For this comparison I took 9 point defects in crystals that contain oxygen and calculated their maximum gap near the Fermi level and maximum atomic spin moment with LDA, using VASP 6.6.1. The atomic positions and cells had been relaxed with PBE before I ran these calculations.

```
crystal       crystal structure                                      defect  max. gap near the Fermi level (eV)  max. spin moment of an atom (μB)
BaSr2Ti3O9                P-3m1                   V-doped, cell of 45 atoms                               1.384                              0.59
Ba2Sr2RuMoO8               Amm2  Ba vacancy (site 1 of 2), cell of 27 atoms                               0.378                              0.78
CsRbCl2O6                   R3m                  Se-doped, cell of 30 atoms                               4.110                              0.19
YAlO3                        R3                                     16.7% P                               2.387                              0.31
Ti2N2O                   Cmc2_1            N interstitial, cell of 31 atoms                               0.671                              0.21
MnAlO3                      P-1                Al vacancy, cell of 29 atoms                               0.426                              3.38
Li2PdO2                    Immm                                     6.25% N                               0.511                              0.33
HfTiSi2O8                 I-4m2                   P-doped, cell of 36 atoms                               0.938                              0.32
BaO2                     I4/mmm                                      10% Cl                               1.948                              0.41
```

As a rule of thumb, the maximum atomic spin moment and the maximum gap near the Fermi level pull in opposite directions here: where the maximum atomic spin moment is larger, the maximum gap near the Fermi level tends to be smaller. BaO2 with 10% Cl and the N interstitial in Ti2N2O break the pattern. With 0.41 μB, BaO2 with 10% Cl has the larger maximum atomic spin moment (against 0.21 μB for the N interstitial in Ti2N2O), while its maximum gap near the Fermi level of 1.948 eV is larger than the 0.671 eV of the N interstitial in Ti2N2O. The maximum atomic spin moments range from 0.19 μB for Se-doped CsRbCl2O6 up to 3.38 μB for the Al vacancy in MnAlO3.